**Calculated minimum direct gap, electron affinity and ionisation energy of films that contain lead**

Below are calculated values of minimum direct gap, electron affinity and ionisation energy for 16 films that contain lead. The calculations used HSE06 in VASP 6.6.1. Structures were relaxed beforehand with PBEsol.

```
crystal,crystal structure,film,minimum direct gap (eV),electron affinity (eV),ionisation energy (eV)
Sn2PbSe2S(10-10),P-3m1,14.5 Å,0.553,4.06,4.61
SnPb2Te2Se(10-10),P-3m1,11.5 Å,0.713,3.96,4.64
Sn2Pb3Te3Se2(010),Imm2,12.5 Å,0.883,3.42,4.29
SnPbTe2(11-20),R-3m,9.0 Å,1.089,3.77,4.83
PbSe(001),rock salt,18.5 Å,1.144,3.54,4.68
Pb3TeSeS(100),I4mm,6.5 Å,1.206,3.87,4.78
SrMg4PbC2O2(11-20),–,"8 Å, Pb at the surface",1.217,3.14,4.26
SnPb4Se5(100),I4/mmm,8.6 Å,1.298,3.50,4.74
SnPb2Se3(11-20),P-3m1,8.5 Å,1.388,3.51,4.77
PbSnS2(100),C2/m,8.2 Å,1.568,3.35,4.82
Pb4TeSe2S(110),P4mm,6.1 Å,1.625,3.01,4.64
Ba6Sr5Pb4S15(100),–,"11 Å, Pb at the surface",1.634,3.47,5.10
SnPb4TeSe4(11-20),R3m,4.3 Å,1.866,3.14,5.00
CsPbI3(010),Pnma,9.5 Å,3.499,2.70,6.20
PbCl2(110),fluorite,4.9 Å,5.022,2.91,7.54
PbF2(001),–,"8 Å, Pb at the surface",5.773,1.67,7.36
```

Sorting by electron affinity roughly sorts by minimum direct gap in the opposite direction. The match is not exact. Compare Ba6Sr5Pb4S15(100) with SrMg4PbC2O2(11-20). The electron affinity of Ba6Sr5Pb4S15(100) is larger, at 3.47 eV versus 3.14 eV. Its minimum direct gap, at 1.634 eV versus 1.217 eV, is larger all the same. Pb3TeSeS(100) too goes against the tendency when set beside Sn2Pb3Te3Se2(010). It has the larger electron affinity of the two, 3.87 eV compared with 3.42 eV for Sn2Pb3Te3Se2(010). Its minimum direct gap, 1.206 eV, is larger than the 0.883 eV found for Sn2Pb3Te3Se2(010). The largest electron affinity here is 4.06 eV, for Sn2PbSe2S(10-10). The smallest is 1.67 eV, for PbF2(001).